Below are LDA values of density, density of states near the Fermi level, formation energy and mean nearest-neighbour distance for 17 crystals that contain germanium, all calculated with the unnamed code. Calculations of this kind do not show whether all of these crystals can be made. Some of them exist only on paper.

\begin{tabular}{lrrrrr}
\hline
crystal & structure & density (g/cm³) & DOS within 0.2 eV of the Fermi level (states/eV per atom) & formation energy (eV/atom) & mean nearest-neighbour distance (Å) \\
\hline
Si3GeC2 & I-4m2 & 3.8 & 0.16 & 0.3091 & 2.00 \\
Mn6ZnGeC2 & P4/mmm & 7.9 & 0.81 & -0.0773 & 2.01 \\
ZnCr6GeC2 & P4/mmm & 7.3 & 1.00 & 0.0512 & 2.04 \\
Si3Ge3Sn2C2 & R3m & 5.1 & 0.20 & 0.4792 & 2.18 \\
NiGe & Pnma & 8.6 & 0.29 & -0.3865 & 2.30 \\
CoGe & C2/m & 8.8 & 0.53 & -0.3328 & 2.34 \\
CoGe & NiAs type & 8.5 & 0.53 & -0.2733 & 2.35 \\
MnCoGe & P6\_3/mmc & 9.2 & 0.82 & -0.1969 & 2.35 \\
Ge3Sn4C & P-43m & 6.0 & 0.11 & 0.3666 & 2.39 \\
Co2Pd2SiGe & P-6m2 & 9.7 & 0.70 & -0.2450 & 2.41 \\
Cr3Ge & P6\_3/mmc & 8.2 & 0.92 & 0.0166 & 2.43 \\
Pd2Ir2SiGe & P-6m2 & 14.1 & 0.49 & -0.2205 & 2.50 \\
Pd2Pt2SiGe & P-6m2 & 13.8 & 0.56 & -0.3784 & 2.53 \\
CuGeAs & half-Heusler & 7.0 & 0.23 & 0.0937 & 2.54 \\
Zn2Ge & antifluorite & 6.7 & 0.20 & 0.1022 & 2.54 \\
Ge2Sn2Te3Se3 & Cm & 6.6 & 0.40 & -0.1927 & 2.74 \\
BaGe & NiAs type & 5.2 & 0.97 & -0.0941 & 3.34 \\
\hline
\end{tabular}

Of all entries, Pd2Ir2SiGe has the highest density, at 14.1 g/cm³, and Si3GeC2 the lowest density, at 3.8 g/cm³. The formation energy is usually lower where the density is higher. Pd2Ir2SiGe runs against this trend: its density is higher than that of NiGe (14.1 g/cm³ against 8.6 g/cm³), yet its formation energy is higher (−0.2205 eV/atom against −0.3865 eV/atom). For Si3Ge3Sn2C2 and BaGe, the density is almost the same, 5.1 g/cm³ and 5.2 g/cm³, whereas the formation energy is clearly different, 0.4792 eV/atom and −0.0941 eV/atom.